**Elastic constant C12, shear modulus and volume per atom for a set of crystals with the bcc structure**

We calculate the elastic constant C12, shear modulus and volume per atom of 6 crystals with the bcc structure. We use optB86b-vdW and run the calculations in VASP. The table below shows the results.

| crystal | C12 (GPa) | shear modulus (GPa) | volume per atom (Å³) |
|---|---|---|---|
| Na | 7.2 | 3 | 36.5 |
| Nb | 140.9 | 29 | 18.0 |
| Ta | 167.8 | 69 | 17.9 |
| W | 211.4 | 151 | 15.8 |
| Mo | 169.6 | 121 | 15.6 |
| Mn | 281.7 | 62 | 10.6 |

The table shows a trend. The volume per atom is usually smaller in crystals whose elastic constant C12 is higher. An exception is W against Mo: W has the higher elastic constant C12 of the two (211.4 GPa against 169.6 GPa), yet its volume per atom of 15.8 Å³ is larger than that of Mo (15.6 Å³). Na has the largest volume per atom in the table, at 36.5 Å³. Mn has the smallest, at 10.6 Å³.